## Distance to the site's neighbours, substitution energy and change in volume per atom of point defects in crystals that contain nitrogen

The table lists the distance to the site's neighbours, substitution energy and change in volume per atom of 9 point defects in crystals that contain nitrogen. All values were calculated with MACE-MPA-0 in MACE.

```
crystal     crystal structure                      defect  mean distance to neighbours (Å)  substitution energy (eV)  change in volume (%)
YAlInN3                  P3m1   O-doped, cell of 24 atoms                             2.34                      -2.9                  0.47
Sc2InN3                  Amm2  Pb-doped, cell of 24 atoms                             2.31                       2.0                  1.97
ZrTiN2                 P4/mmm   B-doped, cell of 32 atoms                             2.26                       2.1                  0.71
AlGa3In4N8               P3m1  Pb-doped, cell of 48 atoms                             2.23                       1.9                  0.78
TaNbN2                  P-6m2   W-doped, cell of 48 atoms                             2.21                       1.9                 -0.35
Si5GeN8                   I-4  Bi-doped, cell of 56 atoms                             2.20                       5.7                  3.15
MoN                  P6_3/mmc  Fe-doped, cell of 32 atoms                             2.09                       0.7                 -1.12
Ge2SiN4                spinel  Ga-doped, cell of 28 atoms                             2.04                      -0.6                 -0.33
MgSiN2                   P3m1   C-doped, cell of 36 atoms                             1.91                       1.7                  0.56
```

Crystals with a larger change in volume per atom tend to have a higher substitution energy as well. O-doped YAlInN3 and W-doped TaNbN2 go against this. O-doped YAlInN3 has the larger change in volume per atom (0.47 % against -0.35 %), yet its substitution energy is lower (-2.9 eV against 1.9 eV).

The defects are neutral. Their energies are for atoms exchanged with the pure elements.